The data set covers 15 crystals with the spinel structure. For each of them it gives the elastic constant C44, minimum optical phonon frequency, electronic permittivity and lattice parameter a, calculated with PBEsol using VASP 6.6.1.

\begin{tabular}{lrrrr}
\hline
crystal & C44 (GPa) & min. optical phonon at Γ (cm⁻¹) & electronic relative permittivity & a (Å) \\
\hline
Ga2CdS4 & 48.53 & 67.86 & 7.922 & 10.3650 \\
MgAl2Se4 & 43.85 & 81.75 & 6.948 & 10.7330 \\
MgSc2S4 & 35.18 & 86.62 & 6.611 & 10.5839 \\
Ge2SiN4 & 251.82 & 142.86 & 6.316 & 8.0727 \\
MgAl2S4 & 54.90 & 128.65 & 5.676 & 10.1523 \\
Y2MgS4 & 29.87 & 55.29 & 5.606 & 11.0449 \\
Sc2ZnO4 & 90.16 & 109.06 & 4.553 & 8.7105 \\
MgIn2O4 & 71.94 & 82.68 & 3.995 & 8.9532 \\
Mg2SnO4 & 97.05 & 145.44 & 3.867 & 8.5802 \\
CdAl2O4 & 100.17 & 137.01 & 3.750 & 8.3935 \\
Li2MoO4 & 49.26 & 123.53 & 3.538 & 8.3955 \\
ZnAl2O4 & 138.37 & 188.88 & 3.456 & 8.0975 \\
MgAl2O4 & 142.06 & 254.41 & 3.084 & 8.1055 \\
Mg2SiO4 & 127.70 & 201.94 & 3.059 & 8.0770 \\
Rb2MoO4 & 14.18 & 29.25 & 2.891 & 10.2643 \\
\hline
\end{tabular}

Of all entries, MgAl2O4 has the highest minimum optical phonon frequency (254.41 cm⁻¹) and Rb2MoO4 the lowest (29.25 cm⁻¹). Across the table, a higher minimum optical phonon frequency is mostly found in crystals whose elastic constant C44 is higher. One exception is Ge2SiN4: its elastic constant C44 is higher than that of Mg2SiO4 (251.82 GPa against 127.70 GPa), yet its minimum optical phonon frequency is lower, at 142.86 cm⁻¹ against 201.94 cm⁻¹. For the crystals that contain aluminium, 5 in number, the mean minimum optical phonon frequency is 158.14 cm⁻¹. The rest come to 104.45 cm⁻¹.